Volume per atom, formation energy and density of crystals of space group Cm that contain phosphorus

For 18 crystals of space group Cm that contain phosphorus, the table gives the volume per atom, formation energy and density as calculated with PBEsol in VASP. The mean atomic mass follows from the chemical formula alone and did not need any calculation.

| crystal | mean atomic mass (u) | volume per atom (Å³) | formation energy (eV/atom) | density (g/cm³) |
|---|---|---|---|---|
| In6SbAsP4 | 84.12 | 27.2 | -0.16 | 5.13 |
| TaNb2VP4 | 67.70 | 14.9 | -1.02 | 7.55 |
| In6PN5 | 65.83 | 16.9 | 0.03 | 6.47 |
| AlIn4P5 | 64.11 | 24.3 | -0.27 | 4.38 |
| Al2GaInSbAsP2 | 62.14 | 24.1 | -0.25 | 4.28 |
| AlGa7As5P3 | 61.41 | 21.7 | -0.36 | 4.69 |
| Al2InAs2P | 58.27 | 23.6 | -0.38 | 4.10 |
| AlInP2 | 50.94 | 22.8 | -0.37 | 3.72 |
| Al5GaAs5P | 50.85 | 22.5 | -0.43 | 3.76 |
| AlGa4AsP4 | 50.47 | 20.6 | -0.41 | 4.06 |
| Ta2NbPO10 | 46.13 | 11.5 | -2.61 | 6.68 |
| Al3Ga2In3P3N5 | 45.49 | 15.6 | -0.34 | 4.83 |
| Al4GaP5 | 33.25 | 20.4 | -0.54 | 2.71 |
| GaB4P5 | 26.78 | 13.0 | -0.31 | 3.43 |
| AlBPN | 20.69 | 11.8 | -0.41 | 2.91 |
| B6AsP2N3 | 20.31 | 8.8 | -0.31 | 3.82 |
| AlB6P3N4 | 17.20 | 8.6 | -0.52 | 3.31 |
| Mg2Be4PN3 | 15.77 | 9.5 | -0.80 | 2.77 |

The volume per atom ranges from 8.6 Å³ for AlB6P3N4 to 27.2 Å³ for In6SbAsP4. On the whole, the mean atomic mass is higher where the volume per atom is larger.

AlInP2 goes against this tendency. Its volume per atom is larger than that of TaNb2VP4 (22.8 Å³ against 14.9 Å³), yet its mean atomic mass, 50.94 u, is lower than the 67.70 u of TaNb2VP4. A mean volume per atom of 10.6 Å³ is found for the 4 crystals that contain boron, and one of 19.7 Å³ for the others.